Point defects in crystals that contain lead: change in volume per atom and distance to the site's neighbours

For this exercise, 12 point defects in crystals that contain lead were calculated with PBEsol in VASP 6.6.1, and the table gives their change in volume per atom and distance to the site's neighbours.

```
crystal    crystal structure                      defect  change in volume (%)  mean distance to neighbours (Å)
Pb4TeSe2S               Pmmm  Br-doped, cell of 32 atoms                  1.42                            3.178
Pb3SeS2               I4/mmm   I-doped, cell of 30 atoms                  2.56                            3.268
Si2PbC3               P6_3mc   N-doped, cell of 36 atoms                 −0.14                            1.741
Pb4SeS3                Pm-3m  As-doped, cell of 32 atoms                 −0.89                            2.923
NbPbS2              P6_3/mmc                    6.25% Se                  1.06                            2.573
SiPbC2                 P-4m2  In-doped, cell of 32 atoms                 −0.64                            2.204
Rh3Pb2Se2               R-3m  Al-doped, cell of 28 atoms                 −1.64                            2.732
GePb2C                   R3m                     14.3% N                  0.44                            2.400
Nb3Pb                  Pm-3n  Ga-doped, cell of 32 atoms                 −1.15                            2.855
ZrTiPb2O6               I4mm   F-doped, cell of 30 atoms                  0.93                            2.224
MgGePb2N4                I-4  Li-doped, cell of 32 atoms                 −0.94                            2.076
MgPbTeSe                 R3m                      25% Au                 −1.47                            2.854
```

If we sort the crystals by distance to the site's neighbours, the change in volume per atom goes up and down without a clear pattern.